# Worked example: formation energy and mean nearest-neighbour distance of crystals that contain titanium

For this exercise, 10 crystals that contain titanium were calculated with TM in VASP, and the table gives their formation energy and mean nearest-neighbour distance.

```json
[
  {"crystal": "CaTiO3 (R-3)", "formation energy (eV/atom)": -3.21, "mean nearest-neighbour distance (Å)": 1.980},
  {"crystal": "TiGeO3 (cubic perovskite)", "formation energy (eV/atom)": -2.09, "mean nearest-neighbour distance (Å)": 2.093},
  {"crystal": "Ti3C2 (R-3m)", "formation energy (eV/atom)": -0.82, "mean nearest-neighbour distance (Å)": 2.105},
  {"crystal": "ZrTiNbN3 (Imm2)", "formation energy (eV/atom)": -1.59, "mean nearest-neighbour distance (Å)": 2.171},
  {"crystal": "Ba2ScTiO6 (Fm-3m)", "formation energy (eV/atom)": -3.14, "mean nearest-neighbour distance (Å)": 2.175},
  {"crystal": "TiNi (Pmma)", "formation energy (eV/atom)": -0.35, "mean nearest-neighbour distance (Å)": 2.528},
  {"crystal": "TiSiGe (F222)", "formation energy (eV/atom)": -0.65, "mean nearest-neighbour distance (Å)": 2.567},
  {"crystal": "MgTiGaIr (F-43m)", "formation energy (eV/atom)": -0.58, "mean nearest-neighbour distance (Å)": 2.679},
  {"crystal": "SrTiGaIr (F-43m)", "formation energy (eV/atom)": -0.10, "mean nearest-neighbour distance (Å)": 2.848},
  {"crystal": "BaTiGaIr (F-43m)", "formation energy (eV/atom)": 0.13, "mean nearest-neighbour distance (Å)": 2.910}
]
```

As a rule, the formation energy and the mean nearest-neighbour distance rise together here, although the rule need not hold for every pair. Not every pair follows this. Although Ti3C2 has a higher formation energy than Ba2ScTiO6 (-0.82 eV/atom against -3.14 eV/atom), its mean nearest-neighbour distance is smaller (2.105 Å against 2.175 Å).